For 6 crystals that contain titanium we calculated the net spin moments per atom with HSE06 in the unnamed plane-wave code, and the table collects the results. The geometry of each crystal comes from an earlier relaxation with PBEsol. The mean atomic mass is not a calculated result. It follows directly from the formula.

```json
[
  {"crystal": "TiTaV2O8 (Cm)", "net moment per atom (μB)": 0.250, "mean atomic mass (u)": 38.2},
  {"crystal": "HfTiV2O8 (Cm)", "net moment per atom (μB)": 0.167, "mean atomic mass (u)": 38.0},
  {"crystal": "TiNbO4 (P-4m2)", "net moment per atom (μB)": 0.167, "mean atomic mass (u)": 34.1},
  {"crystal": "HfTi2VO8 (Cmm2)", "net moment per atom (μB)": 0.083, "mean atomic mass (u)": 37.8},
  {"crystal": "La2TiFeO6 (Fm-3m)", "net moment per atom (μB)": 0.403, "mean atomic mass (u)": 47.8},
  {"crystal": "Ti2NbVO8 (Pmmm)", "net moment per atom (μB)": 0.157, "mean atomic mass (u)": 30.6}
]
```

The net spin moment per atom is largest for La2TiFeO6 (0.403 μB) and smallest for HfTi2VO8 (0.083 μB). Roughly speaking, the crystals that have the higher mean atomic mass are also the ones with the larger net spin moment per atom, though there are exceptions. HfTi2VO8 and TiNbO4 go against the trend. HfTi2VO8 has the higher mean atomic mass of the two (37.8 u versus 34.1 u), but its net spin moment per atom of 0.083 μB is smaller than the 0.167 μB we get for TiNbO4.